**Computed longitudinal speed of sound, density, Debye temperature and Young's modulus of crystals that contain gallium**

We calculate the longitudinal speed of sound, density, Debye temperature and Young's modulus of 9 crystals that contain gallium with r2SCAN, using VASP 6.6.1, and collect the results in the table below.

| crystal | structure | longitudinal speed of sound (km/s) | density (g/cm³) | elastic Debye temperature (K) | Young's modulus (GPa) |
|---|---|---|---|---|---|
| Ga3BN4 | P-43m | 8.55 | 5.827 | 773 | 363 |
| Al3GaRu2 | C2 | 6.87 | 7.095 | 548 | 280 |
| GaCuO2 | R-3m | 6.44 | 6.251 | 483 | 172 |
| GaIn5N6 | P31m | 5.86 | 6.782 | 415 | 167 |
| Ga2AsP | Pmn2_1 | 5.65 | 4.752 | 396 | 130 |
| GaP | P4_2/mnm | 5.94 | 3.919 | 393 | 108 |
| YGaN2 | P3m1 | 6.00 | 5.219 | 382 | 111 |
| GaPO4 | I-4 | 4.22 | 3.049 | 344 | 49 |
| GaInSb2 | R3m | 3.86 | 5.541 | 228 | 67 |

Crystals with a higher density mostly have a higher Young's modulus as well. A case that does not fit is the comparison of GaIn5N6 (density 6.782 g/cm³, Young's modulus 167 GPa) with Ga3BN4 (density 5.827 g/cm³, Young's modulus 363 GPa), where the higher density is accompanied by a lower Young's modulus. Another exception concerns GaInSb2 and Ga2AsP. The density of GaInSb2 reaches 5.541 g/cm³, while that of Ga2AsP is 4.752 g/cm³, but the Young's modulus of GaInSb2 is lower at 67 GPa compared with 130 GPa for Ga2AsP. The mean density is 3.907 g/cm³ among the 3 crystals that contain phosphorus and 6.119 g/cm³ among the others. Al3GaRu2 has the highest density in the table (7.095 g/cm³), and GaPO4 has the lowest density (3.049 g/cm³).